## Computed maximum atomic spin moment and maximum gap near the Fermi level in point defects in crystals that contain yttrium

I ran LDA calculations in VASP 6.6.1 for 9 point defects in crystals that contain yttrium. The table gives the resulting maximum atomic spin moment and maximum gap near the Fermi level for each of them. For the structures themselves I relied on a prior relaxation with r2SCAN.

| crystal | crystal structure | defect | max. spin moment of an atom (μB) | max. gap near the Fermi level (eV) |
|---|---|---|---|---|
| YSc4N5 | C2/m | Sc vacancy (site 1 of 2), cell of 29 atoms | 0.136 | 0.42 |
| YScSi2O7 | C2 | Bi-doped, cell of 33 atoms | 0.285 | 2.85 |
| YScTa2O8 | P2 | H interstitial, cell of 25 atoms | 0.290 | 3.45 |
| YAlO3 | Pnma | 4.17% P | 0.291 | 3.38 |
| YVO4 | I4_1/a | W-doped, cell of 24 atoms | 0.338 | 2.83 |
| YScSiO5 | C2 | Cl-doped, cell of 32 atoms | 0.347 | 4.14 |
| YGaIn2N4 | Cm | Ga vacancy, cell of 31 atoms | 0.463 | 0.35 |
| Y2TaNbO8 | C2 | Br-doped, cell of 24 atoms | 0.667 | 3.06 |
| YNbO4 | P2/c | Mo-doped, cell of 24 atoms | 0.727 | 2.54 |

Of all entries, Mo-doped YNbO4 has the largest maximum atomic spin moment, at 0.727 μB, and the Sc vacancy in YSc4N5 the smallest, at 0.136 μB. In this table, maximum gap near the Fermi level and maximum atomic spin moment are not related in any clear way. If I take only the 4 crystals that contain scandium, the mean maximum atomic spin moment is 0.264 μB. Without them it is 0.497 μB.